### Results for crystals that contain silicon: bulk modulus and density

Calculations with MACE-MPA-0, carried out in MACE 0.3.16, provide the bulk modulus and density of the 15 crystals that contain silicon listed below.

\begin{tabular}{lrrr}
\hline
crystal & structure & bulk modulus (GPa) & density (g/cm³) \\
\hline
Ca6SiCO2 & Fm-3m & 62 & 2.5 \\
Ca2SiCO6 & R32 & 65 & 2.6 \\
Mg4SiGeO8 & F-43m & 158 & 3.8 \\
Si2GeSn3O12 & P1 & 24 & 3.9 \\
Mg2SiSnAs4 & C2 & 61 & 3.9 \\
Si5PbN8 & Pm & 147 & 4.7 \\
ZrTiSi2 & Pmmm & 116 & 4.9 \\
Ga2In2SiO8 & C2/m & 143 & 5.4 \\
Ni7PdSi8 & Pm & 162 & 6.2 \\
HfSiGeSnO8 & I-4m2 & 198 & 6.4 \\
Ni2Si & antifluorite & 156 & 6.4 \\
TiTaSi2 & R-3m & 125 & 7.3 \\
MoSiGe & Pnma & 191 & 7.3 \\
PtMoSi & half-Heusler & 213 & 10.5 \\
Y2Re4SiGeC2 & Amm2 & 176 & 10.9 \\
\hline
\end{tabular}

As a rule, though not without exceptions, the crystals with the higher density are also those with the higher bulk modulus. This does not hold for ZrTiSi2 and Mg4SiGeO8. The density is 4.9 g/cm³ for ZrTiSi2 and 3.8 g/cm³ for Mg4SiGeO8, whereas the bulk modulus is 116 GPa for ZrTiSi2 and 158 GPa for Mg4SiGeO8, so that the bulk modulus of ZrTiSi2 is lower.